**Calculated density, net spin moment per atom and band gap of crystals of space group P4mm that contain oxygen**

The following 10 crystals of space group P4mm that contain oxygen were calculated with PBE in VASP, and the table gives their density, net spin moment per atom and band gap. The mean atomic mass requires no calculation beyond the formula of each crystal.

| crystal | density (g/cm³) | net moment per atom (μB) | band gap (eV) | mean atomic mass (u) |
|---|---|---|---|---|
| NbVMo2O10 | 4.03 | 0.01 | 0.00 | 35 |
| ZnCuSn2O4 | 5.43 | 0.03 | 0.00 | 54 |
| CdCu2SnO4 | 5.63 | 0.04 | 0.00 | 53 |
| BaYCuAgO5 | 6.31 | 0.06 | 0.00 | 53 |
| Mg2ZnCuO4 | 5.13 | 0.10 | 0.00 | 30 |
| InNiO3 | 6.24 | 0.13 | 0.00 | 44 |
| Co2SeI2O | 5.80 | 0.30 | 0.00 | 78 |
| CoIrBi2O6 | 9.59 | 0.32 | 0.00 | 77 |
| CrBiO3 | 8.29 | 0.60 | 0.00 | 62 |
| MnBiO3 | 8.21 | 0.79 | 0.00 | 62 |

The density ranges from 4.03 g/cm³ for NbVMo2O10 to 9.59 g/cm³ for CoIrBi2O6. Crystals with a higher density tend to have a larger net spin moment per atom as well, though not in every case. CdCu2SnO4 and Mg2ZnCuO4 do not follow this tendency. CdCu2SnO4 has the higher density (5.63 g/cm³ against 5.13 g/cm³), but its net spin moment per atom (0.04 μB) is smaller than that of Mg2ZnCuO4 (0.10 μB). For the 3 crystals in the table that contain bismuth, the density averages 8.70 g/cm³. The remaining crystals average 5.51 g/cm³. Not all of these crystals are known to be obtainable, and calculations of this kind cannot settle this. Some exist only on paper.